For 9 aluminium vacancies, the defect formation energy and density of states near the Fermi level were calculated with r2SCAN, using GPAW. The results are given in the table below.

```
crystal  crystal structure                                                      defect  defect formation energy (eV)  DOS within 0.4 eV of the Fermi level (states/eV per atom)
LiAl2Rh            Heusler                                Al vacancy, cell of 31 atoms                          2.04                                                       0.36
TiAl6W                C2/m   Al vacancy (next to 8 Al, 2 Ti and 2 W), cell of 23 atoms                          1.79                                                       0.34
Al4CuRu               R-3m                  Al vacancy (4-fold site), cell of 23 atoms                          2.54                                                       0.42
Al2Pt         antifluorite                                Al vacancy, cell of 23 atoms                          1.10                                                       0.40
TiAl6Mo               C2/m  Al vacancy (next to 8 Al, 2 Mo and 2 Ti), cell of 23 atoms                          1.90                                                       0.38
MgAl2                 Cmmm                  Al vacancy (site 2 of 3), cell of 35 atoms                          0.71                                                       0.39
MgAlB4                Immm                                Al vacancy, cell of 23 atoms                          2.00                                                       0.20
Al2Au         antifluorite                                Al vacancy, cell of 23 atoms                          1.09                                                       0.33
Al2Cu         antifluorite                                Al vacancy, cell of 23 atoms                          2.16                                                       0.32
```

The defect formation energy is highest for the Al vacancy in Al4CuRu, at 2.54 eV, and lowest for the Al vacancy in MgAl2, at 0.71 eV. There is no clear tendency linking the defect formation energy to the density of states near the Fermi level here. The defect energies are for neutral defects, with atoms exchanged with the pure elements.